Calculated volume per atom and maximum atomic spin moment for crystals that contain chromium

Using VASP and PBE+U, I worked out the volume per atom and maximum atomic spin moment of 9 crystals that contain chromium. The results are gathered in the table. The mean atomic mass in the table follows from the formula alone, not from any calculation. Whether each of these crystals can be made is not something these calculations reveal, and some of them are known only on paper.

\begin{tabular}{lrrrr}
\hline
crystal & structure & volume per atom (Å³) & max. spin moment of an atom (μB) & mean atomic mass (u) \\
\hline
Ba3CrIr2O9 & P6\_3/mmc & 13.85 & 2.79 & 66 \\
ZnCrCuF6 & P-31c & 12.19 & 3.00 & 33 \\
Cr2FeO5 & Amm2 & 11.46 & 4.32 & 30 \\
MgCr4O7 & C2/c & 13.49 & 3.01 & 29 \\
Na6CrNi5O12 & P-1 & 10.33 & 2.38 & 28 \\
Mn4CrB3O10 & Cm & 10.55 & 4.64 & 26 \\
Na2CrO3 & Fddd & 10.87 & 2.19 & 24 \\
Na2LiCrF6 & Fm-3m & 12.05 & 2.90 & 22 \\
NaLi3Cr2O6 & P2/c & 9.37 & 2.12 & 20 \\
\hline
\end{tabular}

If I sort the table by volume per atom, Ba3CrIr2O9 comes out on top at 13.85 Å³ and NaLi3Cr2O6 at the bottom at 9.37 Å³. The volume per atom and the mean atomic mass largely move in step: the larger the one, the higher the other, as a rule. The rule does not hold for Na2LiCrF6 compared with Na6CrNi5O12. Its volume per atom is larger (12.05 Å³ versus 10.33 Å³), but its mean atomic mass is lower (22 u versus 28 u). The 4 crystals that contain sodium have a mean volume per atom of 10.65 Å³, the others one of 12.31 Å³.